For 14 crystals of space group R-3m that contain silver, the table reports the Fermi velocity and density of states near the Fermi level, computed at the r2SCAN level in VASP. Prior to these calculations, all structures had been relaxed using PBEsol. Mean atomic masses are included for reference. They follow from the formula of each crystal.

\begin{tabular}{lrrr}
\hline
crystal & mean atomic mass (u) & mean Fermi velocity (×10⁵ m/s) & DOS within 0.2 eV of the Fermi level (states/eV per atom) \\
\hline
AgPt & 151.5 & 9.0 & 0.372 \\
Ag2Bi & 141.6 & 11.6 & 0.278 \\
Ag3Au & 130.1 & 14.0 & 0.242 \\
AgInTe2 & 119.5 & 6.2 & 0.477 \\
AgSn & 113.3 & 13.4 & 0.305 \\
Ag2Sb & 112.5 & 11.9 & 0.263 \\
Ag2Sn & 111.5 & 11.7 & 0.272 \\
InAg & 111.3 & 12.4 & 0.350 \\
InAg2 & 110.2 & 12.1 & 0.296 \\
GaAgTe2 & 108.2 & 7.0 & 0.478 \\
Ag & 107.9 & 14.0 & 0.259 \\
BaGaAg2 & 105.7 & 6.0 & 0.507 \\
CoAg & 83.4 & 5.4 & 0.524 \\
FeAgO2 & 48.9 & 2.0 & 0.766 \\
\hline
\end{tabular}

Of the crystals listed, FeAgO2 has the highest density of states near the Fermi level (0.766 states/eV per atom) and Ag3Au the lowest (0.242 states/eV per atom). The density of states near the Fermi level and the Fermi velocity broadly move in opposite directions: where the density of states near the Fermi level is higher, the Fermi velocity is usually lower. The tendency does not hold for AgSn and Ag2Sb. Although the density of states near the Fermi level of AgSn is higher (0.305 states/eV per atom compared with 0.263 states/eV per atom), its Fermi velocity, 13.4 ×10⁵ m/s, is higher than that of Ag2Sb, 11.9 ×10⁵ m/s.